**Results for crystals of space group R3m that contain phosphorus: band gaps**

Using VASP 6.6.1 and r2SCAN, we obtained the band gaps of 12 crystals of space group R3m that contain phosphorus, listed in the table that follows. Structural relaxation was carried out separately, with PBEsol, ahead of these calculations. The mean atomic mass needs no calculation beyond the formula of each crystal. Whether all of these crystals can actually be made is not something these calculations can answer, and some of them are purely hypothetical.

```
crystal,mean atomic mass (u),band gap (eV)
InAgPI,95.1,0.00
GaBP2,35.6,0.61
Al4Sb2AsP,57.2,0.85
NiAgPI,81.1,0.00
Cd2PCl,72.8,0.00
GaIn4Sb2P3,86.5,0.00
ScBAsP,40.4,0.50
AlBP2,24.9,0.70
TiCdAsP,66.5,0.65
InBAsP,57.9,0.36
Al4InP5,37.8,1.41
Ga2SbP,73.0,0.00
```

Crystals with a higher mean atomic mass mostly show a smaller band gap, although not every pair need follow this. Compare Al4Sb2AsP and GaBP2. Al4Sb2AsP has the higher mean atomic mass, 57.2 u against 35.6 u, yet the band gap of Al4Sb2AsP, at 0.85 eV, is larger than the 0.61 eV of GaBP2. Of the crystals listed, 3 contain aluminium. Their band gap averages 0.99 eV, against 0.24 eV for the remaining ones.